# Worked example: change in volume per atom, distance to the site's neighbours and substitution energy of tungsten-doped crystals

The table below lists the change in volume per atom, distance to the site's neighbours and substitution energy of 13 tungsten-doped crystals, all calculated with PET-OMat-S in UPET.

```
crystal     crystal structure                     defect  change in volume (%)  mean distance to neighbours (Å)  substitution energy (eV)
Re2MoSe4                   P1  W-doped, cell of 28 atoms                 0.055                           2.6416                     -0.22
Nb                        bcc  W-doped, cell of 32 atoms                -0.441                           2.8329                      0.00
HfTi3CN                  Amm2  W-doped, cell of 24 atoms                -1.904                           2.1407                      0.39
Nb3Pt                   Pm-3n  W-doped, cell of 32 atoms                -0.427                           3.0008                      0.57
Ti2CrN3                 P-3m1  W-doped, cell of 24 atoms                 1.435                           2.1270                      0.87
Ti2TaNbRu4               R-3m  W-doped, cell of 32 atoms                -0.422                           2.7268                      1.01
HfZn2             cubic Laves  W-doped, cell of 24 atoms                -2.095                           3.0168                      1.06
TaNb3As2P2                 Cm  W-doped, cell of 24 atoms                -0.881                           2.5549                      1.38
Hf3N2                    R-3m  W-doped, cell of 35 atoms                -1.243                           2.2828                      1.66
TiTaC2                   Pmmn  W-doped, cell of 32 atoms                 0.090                           2.2026                      2.01
TiPt3              Cu3Au type  W-doped, cell of 32 atoms                 0.323                           2.7851                      3.10
Zr2HfN3                I4/mmm  W-doped, cell of 30 atoms                -0.953                           2.2877                      3.77
MgSe              zinc blende  W-doped, cell of 54 atoms                -0.088                           2.5499                      5.76
```

The substitution energy ranges from -0.22 eV for W-doped Re2MoSe4 up to 5.76 eV for W-doped MgSe. Knowing the distance to the site's neighbours of a crystal in this table tells us little about its substitution energy. Two crystals can share nearly the same distance to the site's neighbours and still differ in substitution energy: W-doped TaNb3As2P2 has 2.5549 Å and 1.38 eV, while W-doped MgSe has 2.5499 Å and 5.76 eV.

Each defect is neutral, and its energy is given for atoms exchanged with the pure elements.